A worked example: effective hole mass, effective electron mass and band gap in crystals that contain gallium

We calculated the effective hole mass, effective electron mass and band gap of 7 crystals that contain gallium with revPBE+D3(BJ), running the calculations in CP2K. The table gathers the results. The structures used here were relaxed beforehand with PBE, another method. One column needs no calculation at all: the mean atomic mass comes straight from the formula.

\begin{tabular}{lrrrr}
\hline
crystal & hole mass (mₑ) & mean atomic mass (u) & electron mass (mₑ) & band gap (eV) \\
\hline
GaInSn2O6 (R3) & 1.968 & 51.80 & 1.241 & 0.867 \\
Al2GaN3 (P6\_3mc) & 0.784 & 27.62 & 0.256 & 3.055 \\
LiGaSn2O6 (R3) & 2.066 & 41.01 & 0.249 & 1.890 \\
AlGa2BAs4 (Pm) & 0.122 & 59.62 & 0.200 & 0.509 \\
AlGa5N6 (Cm) & 0.451 & 38.30 & 0.190 & 2.114 \\
Al2GaIn2P5 (R3m) & 0.242 & 50.82 & 0.124 & 1.021 \\
AlGaIn3P5 (Cm) & 0.188 & 59.60 & 0.087 & 1.040 \\
\hline
\end{tabular}

For effective hole mass, the table runs from 0.122 mₑ for AlGa2BAs4 up to 2.066 mₑ for LiGaSn2O6. A crystal with a larger effective hole mass will, more often than not, also have a larger effective electron mass. Not every pair follows this rule. Al2GaIn2P5 has a larger effective hole mass than AlGa2BAs4 (0.242 mₑ against 0.122 mₑ), yet its effective electron mass is smaller: 0.124 mₑ against 0.200 mₑ.